### Defect formation energy and gap between filled and empty levels of point defects in crystals that contain cadmium from calculation

Calculations with SIESTA at the LDA level yielded the defect formation energy and gap between filled and empty levels reported below for 9 point defects in crystals that contain cadmium.

| crystal | crystal structure | defect | defect formation energy (eV) | gap between filled and empty levels (eV) |
|---|---|---|---|---|
| CdZnS2 | R3m | S vacancy (next to 1 Cd and 3 Zn), cell of 27 atoms | 3.79 | 1.9 |
| Cd5Te2SeS2 | R3m | S vacancy (site 2 of 2), cell of 29 atoms | 3.37 | 0.4 |
| MgZnCd4Se6 | Pm | H interstitial, cell of 25 atoms | 1.78 | 0.0 |
| Be5CdO6 | Cm | O vacancy (site 5 of 6), cell of 35 atoms | 6.48 | 2.7 |
| Zn3CdHg2Te6 | P3m1 | Cd-on-Hg antisite (site 2 of 2), cell of 36 atoms | −0.32 | 0.2 |
| Cd2HgTe3 | I-4m2 | Cd interstitial, cell of 31 atoms | 0.90 | 0.5 |
| ZnCd3Se4 | P-43m | Zn-on-Cd antisite, cell of 32 atoms | −0.06 | 0.7 |
| Cd2SeS | Pmn2_1 | S-on-Se antisite, cell of 32 atoms | −0.34 | 0.9 |
| MgZn2CdO4 | P3m1 | Zn-on-Cd antisite, cell of 32 atoms | −1.24 | 0.8 |

The gap between filled and empty levels ranges from 0.0 eV for the H interstitial in MgZnCd4Se6 to 2.7 eV for the O vacancy in Be5CdO6. The data do not reveal a clear dependence of the defect formation energy on the gap between filled and empty levels. Averaged over the 3 crystals that contain tellurium, the gap between filled and empty levels is 0.4 eV, compared with 1.2 eV for the others. All defects are neutral, and their energies refer to atoms exchanged with the pure elements.